Each row gives density and minimum optical phonon frequency for one of 12 crystals that contain boron. The numbers were calculated with PW91, using SIESTA 5.4.2.

| crystal | structure | density (g/cm³) | min. optical phonon at Γ (cm⁻¹) |
|---|---|---|---|
| InBP2 | P-4m2 | 4.219 | 116.1 |
| B2AsN | P-4m2 | 4.702 | 320.8 |
| Sc2BN3 | P-3m1 | 4.152 | -510.3 |
| HfB2 | P6/mmm | 11.063 | 440.2 |
| ZrB2 | P6/mmm | 6.054 | 442.8 |
| InBSbAs | P3m1 | 5.536 | 45.0 |
| B2PN | P-4m2 | 3.114 | 411.9 |
| GaBP2 | R3m | 3.608 | 72.8 |
| Ni3B | R-3c | 7.677 | 81.8 |
| BN | wurtzite | 3.432 | 482.5 |
| B2SbAs | P3m1 | 5.482 | 107.1 |
| TaB2 | P6/mmm | 12.115 | 400.6 |

The table shows no clear link between minimum optical phonon frequency and density. A negative frequency in the table below is an imaginary one. Its presence tells us the structure cannot stay in this form.